Using PET-MAD-S 1.6 as implemented in UPET 0.3.1, we computed the lattice parameter c, density and mean nearest-neighbour distance of 13 crystals of space group I-42d that contain tellurium. The table below summarizes these values.

| crystal | c (Å) | density (g/cm³) | mean nearest-neighbour distance (Å) |
|---|---|---|---|
| NaAlTe2 | 10.61 | 3.75 | 2.75 |
| LiGaTe2 | 11.84 | 4.60 | 2.66 |
| SiTe2 | 10.15 | 4.62 | 2.53 |
| CaLa2Te4 | 9.78 | 6.00 | 3.23 |
| AlCuTe2 | 11.99 | 5.23 | 2.60 |
| LiInTe2 | 12.61 | 4.73 | 2.77 |
| Mg2TeS | 11.95 | 3.13 | 2.55 |
| ZnCdTe2 | 12.53 | 5.67 | 2.70 |
| La2CdTe4 | 10.17 | 6.56 | 3.04 |
| AgInTe2 | 12.79 | 5.83 | 2.80 |
| NaGaTe2 | 10.57 | 4.28 | 2.75 |
| LiAlTe2 | 11.83 | 4.00 | 2.66 |
| GaCuTe2 | 12.03 | 5.88 | 2.59 |

No clear connection between the mean nearest-neighbour distance and the lattice parameter c emerges from these values. Going down the group in the series LiAlTe2 11.83 Å, LiGaTe2 11.84 Å, LiInTe2 12.61 Å, each replacement raises the lattice parameter c. The values of the lattice parameter c span from 9.78 Å, found for CaLa2Te4, to 12.79 Å, found for AgInTe2.